Crystals that contain oxygen: calculated maximum atomic spin moment, degree of spin polarisation near the Fermi level and mean nearest-neighbour distance

For 10 crystals that contain oxygen, the table gives the maximum atomic spin moment, degree of spin polarisation near the Fermi level and mean nearest-neighbour distance. These values come from calculations with vdW-DF-cx, carried out in SIESTA.

```
crystal    structure  max. spin moment of an atom (μB)  degree of spin polarisation (%)  mean nearest-neighbour distance (Å)
TiAl3O6           R3                               0.9                            100.0                                1.889
ZnCoO2         P-6m2                               2.6                             92.5                                1.962
TiGa3O6           R3                               0.7                             92.0                                1.961
MnZnO2         P-6m2                               4.5                             80.5                                2.057
ScFeBi2O6       C2/m                               2.2                             77.0                                2.020
CaCoO2        P4/mmm                               1.6                             74.2                                2.032
AlFeBi2O6       C2/m                               2.1                             57.5                                2.003
Sr2TaFeO6     P4/mmm                               3.1                             43.6                                2.098
Mg2Co3O5       I-4m2                               2.3                             36.3                                1.943
FeRuBi2O6       C2/m                               3.0                             30.4                                2.040
```

The largest maximum atomic spin moment in the table belongs to MnZnO2, at 4.5 μB, and the smallest to TiGa3O6, at 0.7 μB. The maximum atomic spin moment and the mean nearest-neighbour distance tend to move together. A larger maximum atomic spin moment usually comes with a larger mean nearest-neighbour distance, but not in every case. One exception is ZnCoO2 compared with CaCoO2. Although the maximum atomic spin moment of ZnCoO2 is larger, at 2.6 μB against 1.6 μB, its mean nearest-neighbour distance of 1.962 Å is smaller than the 2.032 Å of CaCoO2. Mg2Co3O5 and AlFeBi2O6 also fail to follow the pattern. The values 2.3 μB and 2.1 μB give Mg2Co3O5 the larger maximum atomic spin moment, but Mg2Co3O5 reaches a mean nearest-neighbour distance of 1.943 Å, which is smaller than the 2.003 Å of AlFeBi2O6.